The table lists the formation energy, volume per atom and shear modulus of 14 crystals that contain silicon, which I calculated with SevenNet-0 in SevenNet 0.13.0.

```
crystal        structure  formation energy (eV/atom)  volume per atom (Å³)  shear modulus (GPa)
Si7C3               Imm2                        0.16                 13.51                 54.5
Zn2SiSnAs4          Ama2                       −0.16                 24.50                 13.9
Pd3PtSi8           Pm-3m                       −0.29                 16.53                 19.5
Co3Ni4PtSi4           Pm                       −0.54                 11.37                 42.5
Ni4Pt3IrSi8           Pm                       −0.60                 13.84                 34.7
Ti3Co2NiSiGe2         Pm                       −0.73                 13.59                 52.6
HfCoNiSi2          I-4m2                       −0.79                 13.52                 44.1
Ti2Pt2SiGe        Pmn2_1                       −0.93                 15.50                 20.5
Ba6SiGeI4           Fdd2                       −1.30                 45.66                  7.8
Cd4SiSnO8          F-43m                       −1.49                 13.35                 34.3
SiGeSn2O8           Cmmm                       −1.84                 10.69                108.7
Mg2SiGeO6             R3                       −2.44                  9.59                 93.7
Mg2SiGeO6             Cm                       −2.48                 10.86                 64.8
ZrHfSiGeO8          Pmmm                       −2.61                 11.12                 95.9
```

The highest shear modulus I found is that of SiGeSn2O8 (108.7 GPa). The lowest shear modulus is that of Ba6SiGeI4 (7.8 GPa). In general, where the volume per atom is larger, the shear modulus tends to be lower. Compared with Cd4SiSnO8, Ti3Co2NiSiGe2 has a larger volume per atom (13.59 Å³ against 13.35 Å³) and still a shear modulus that is higher (52.6 GPa against 34.3 GPa). Averaged over the 5 crystals that contain oxygen, the shear modulus is 79.5 GPa, against 32.2 GPa for the rest. SiGeSn2O8 and Mg2SiGeO6 (Cm) are almost equal in volume per atom, at 10.69 Å³ and 10.86 Å³. Their shear moduli, 108.7 GPa and 64.8 GPa, are clearly apart.